Table of change in volume per atom, distance to the site's neighbours and maximum gap near the Fermi level for germanium-doped crystals that contain sulfur

This table collects the calculated change in volume per atom, distance to the site's neighbours and maximum gap near the Fermi level of 9 germanium-doped crystals that contain sulfur. All values come from HSE06 calculations carried out in the unnamed code.

```
crystal     crystal structure                      defect  change in volume (%)  mean distance to neighbours (Å)  max. gap near the Fermi level (eV)
In2Ag2Se3S                 C2  Ge-doped, cell of 32 atoms                −0.460                            2.492                                 0.7
CuSbS2                   Pnma  Ge-doped, cell of 32 atoms                 0.381                            2.576                                 0.4
ZnS                    P6_3mc  Ge-doped, cell of 36 atoms                 1.957                            2.581                                 2.1
SrCu2SiS4               I-42m  Ge-doped, cell of 32 atoms                 0.884                            2.207                                 2.4
CdAg2SiS4              Pmn2_1  Ge-doped, cell of 32 atoms                 0.823                            2.225                                 2.1
Cu2ZnSnS4                 I-4  Ge-doped, cell of 32 atoms                 2.231                            2.581                                 0.9
ZnAg2SnS4               I-42m  Ge-doped, cell of 32 atoms                −1.607                            2.248                                 1.5
ZnAg2SiS4                  Pc  Ge-doped, cell of 32 atoms                 0.840                            2.224                                 2.8
ZnCu2SiS4              Pmn2_1  Ge-doped, cell of 32 atoms                 0.838                            2.232                                 2.4
```

The largest maximum gap near the Fermi level in the table belongs to Ge-doped ZnAg2SiS4, at 2.8 eV, and the smallest to Ge-doped CuSbS2, at 0.4 eV. There is a general tendency for a larger maximum gap near the Fermi level to be accompanied by a smaller distance to the site's neighbours.

Compare Ge-doped ZnS with Ge-doped In2Ag2Se3S: the maximum gap near the Fermi level is 2.1 eV for Ge-doped ZnS and 0.7 eV for Ge-doped In2Ag2Se3S, so larger for Ge-doped ZnS, whereas the distance to the site's neighbours of Ge-doped ZnS, 2.581 Å, is larger than that of Ge-doped In2Ag2Se3S, 2.492 Å. For the 4 crystals that contain silicon, the maximum gap near the Fermi level averages 2.4 eV. The remaining entries average 1.1 eV.